For 10 crystals of four elements, the transverse speed of sound, longitudinal speed of sound, elastic constant C44 and Poisson's ratio were calculated with PBE+D3 using SIESTA 5.4.2, and the results are collected in the table below.

```json
[
  {"crystal": "AlGaSbP", "structure": "P3m1", "transverse speed of sound (km/s)": 2.963, "longitudinal speed of sound (km/s)": 5.19, "C44 (GPa)": 28, "Poisson's ratio": 0.2577},
  {"crystal": "AlGaSbAs", "structure": "P3m1", "transverse speed of sound (km/s)": 2.722, "longitudinal speed of sound (km/s)": 4.76, "C44 (GPa)": 27, "Poisson's ratio": 0.2563},
  {"crystal": "ZnCu2GeSe4", "structure": "I-42m", "transverse speed of sound (km/s)": 2.053, "longitudinal speed of sound (km/s)": 4.27, "C44 (GPa)": 35, "Poisson's ratio": 0.3495},
  {"crystal": "ZnCdSeS", "structure": "P3m1", "transverse speed of sound (km/s)": 1.934, "longitudinal speed of sound (km/s)": 4.23, "C44 (GPa)": 16, "Poisson's ratio": 0.3682},
  {"crystal": "ZnCu2GeTe4", "structure": "I-42m", "transverse speed of sound (km/s)": 1.932, "longitudinal speed of sound (km/s)": 3.95, "C44 (GPa)": 30, "Poisson's ratio": 0.3423},
  {"crystal": "Na2Ag2TeSe", "structure": "P4mm", "transverse speed of sound (km/s)": 1.739, "longitudinal speed of sound (km/s)": 3.31, "C44 (GPa)": 16, "Poisson's ratio": 0.3092},
  {"crystal": "Mg2CdHg2S5", "structure": "I-4m2", "transverse speed of sound (km/s)": 1.710, "longitudinal speed of sound (km/s)": 4.00, "C44 (GPa)": 21, "Poisson's ratio": 0.3885},
  {"crystal": "Ba2ZnHgO4", "structure": "P4/mmm", "transverse speed of sound (km/s)": 1.564, "longitudinal speed of sound (km/s)": 3.33, "C44 (GPa)": 3, "Poisson's ratio": 0.3580},
  {"crystal": "K2Ag2TeSe", "structure": "P4mm", "transverse speed of sound (km/s)": 1.491, "longitudinal speed of sound (km/s)": 2.85, "C44 (GPa)": 8, "Poisson's ratio": 0.3109},
  {"crystal": "Li2Ag2TeSe", "structure": "P4mm", "transverse speed of sound (km/s)": 1.451, "longitudinal speed of sound (km/s)": 2.98, "C44 (GPa)": 7, "Poisson's ratio": 0.3443}
]
```

Crystals with a higher longitudinal speed of sound tend to have a higher transverse speed of sound as well, although the relation is not strict. The tendency does not hold for Mg2CdHg2S5 and ZnCu2GeTe4. The longitudinal speed of sound is 4.00 km/s for Mg2CdHg2S5 and 3.95 km/s for ZnCu2GeTe4, but the transverse speed of sound of Mg2CdHg2S5, 1.710 km/s, is lower than the 1.932 km/s of ZnCu2GeTe4.